Calculated mean nearest-neighbour distance, band gap and surface energy across films with (110) faces that contain selenium

In what follows, 6 films with (110) faces that contain selenium are compared by their mean nearest-neighbour distance, band gap and surface energy, all calculated with r2SCAN+D3(BJ)-ATM in the unnamed code.

```
crystal        crystal structure    film  mean nearest-neighbour distance (Å)  band gap (eV)  surface energy (J/m²)
AlCuSe2(110)               I-42d   6.0 Å                               2.3495          0.921                   0.55
InAgSe2(110)               I-42d  10.7 Å                               2.5705          1.346                   0.44
CuBSe2(110)                I-42d   5.6 Å                               2.0835          1.010                   0.44
Bi2SeO6(110)                Ccce   8.0 Å                               1.8847          3.143                   0.41
Rb2Se(110)          antifluorite  17.2 Å                               3.4117          2.011                   0.29
Sc5As4Se(110)               I4/m  18.1 Å                               2.6390          0.000                   1.40
```

In general, a larger band gap goes with a lower surface energy, though not in every case. One exception is Bi2SeO6(110): its band gap is larger than that of Rb2Se(110) (3.143 eV against 2.011 eV), yet its surface energy, 0.41 J/m², is higher than that of Rb2Se(110), 0.29 J/m². The band gap ranges from 0.000 eV for Sc5As4Se(110) to 3.143 eV for Bi2SeO6(110).